Here 9 crystals that contain silicon are set out with their formation energy and volume per atom. None of these figures is measured: each was computed with PBE in VASP. We cannot tell from such calculations whether every crystal here can be made, and some are known only on paper.

| crystal | formation energy (eV/atom) | volume per atom (Å³) |
|---|---|---|
| Ta3Si (Pm-3n) | -0.25 | 16.84 |
| ZrHf2SiO8 (Cm) | -3.15 | 13.03 |
| Ti3Fe2Si3 (P6_3/mcm) | -0.66 | 13.38 |
| Zr2VPd3Si3 (Amm2) | -0.80 | 15.85 |
| NbCr2Si6 (C222) | -0.36 | 12.93 |
| MnFeCoSi (I-4) | -0.21 | 11.93 |
| ZrSi2Ge2C (Cm) | 0.12 | 18.29 |
| LaFe2SiGe (P4/nmm) | -0.41 | 16.93 |
| SiSb12O20 (I23) | -1.43 | 15.24 |

Setting the formation energy against the volume per atom, we find no consistent pattern in these crystals. At one end of the range of formation energies stands ZrSi2Ge2C, with 0.12 eV/atom. At the other end is ZrHf2SiO8, with -3.15 eV/atom.